For 11 crystals that contain indium, the effective electron mass, effective hole mass and band gap were calculated with r2SCAN, using the unnamed code. The values are collected below. All structures used here come from an earlier relaxation with PBEsol. Mean atomic masses are given for comparison. They follow from the formula and are not an output of the calculations.

<table>
<tr><th>crystal</th><th>structure</th><th>mean atomic mass (u)</th><th>electron mass (mₑ)</th><th>hole mass (mₑ)</th><th>band gap (eV)</th></tr>
<tr><td>InBiS3</td><td>R3c</td><td>84</td><td>3.13</td><td>0.804</td><td>1.60</td></tr>
<tr><td>In2Te5</td><td>I4/m</td><td>124</td><td>0.30</td><td>0.328</td><td>1.03</td></tr>
<tr><td>AlGa2In2As5</td><td>R3m</td><td>77</td><td>0.05</td><td>0.112</td><td>0.54</td></tr>
<tr><td>In5As3P2</td><td>R3m</td><td>86</td><td>0.03</td><td>0.087</td><td>0.44</td></tr>
<tr><td>Ga4InAs5</td><td>R3m</td><td>77</td><td>0.04</td><td>0.118</td><td>0.46</td></tr>
<tr><td>AlIn2SbP2</td><td>Imm2</td><td>73</td><td>0.11</td><td>0.176</td><td>0.76</td></tr>
<tr><td>In6AsP5</td><td>P3m1</td><td>77</td><td>0.07</td><td>0.176</td><td>0.80</td></tr>
<tr><td>AlInO3</td><td>Cm</td><td>38</td><td>0.30</td><td>2.825</td><td>2.43</td></tr>
<tr><td>Sc3AlInN5</td><td>Cm</td><td>35</td><td>0.51</td><td>0.640</td><td>1.57</td></tr>
<tr><td>AlGaIn2O6</td><td>Cm</td><td>42</td><td>0.25</td><td>2.300</td><td>2.08</td></tr>
<tr><td>ScZnInO4</td><td>R3m</td><td>41</td><td>0.29</td><td>1.905</td><td>2.35</td></tr>
</table>

The effective electron mass is largest for InBiS3 (3.13 mₑ) and smallest for In5As3P2 (0.03 mₑ). In most cases a crystal whose effective electron mass is larger than another's also has a band gap that is larger. Compare Sc3AlInN5 and ScZnInO4: the effective electron mass is 0.51 mₑ for Sc3AlInN5 and 0.29 mₑ for ScZnInO4, while the band gap is 1.57 eV and 2.35 eV. So here the larger effective electron mass goes with the smaller band gap.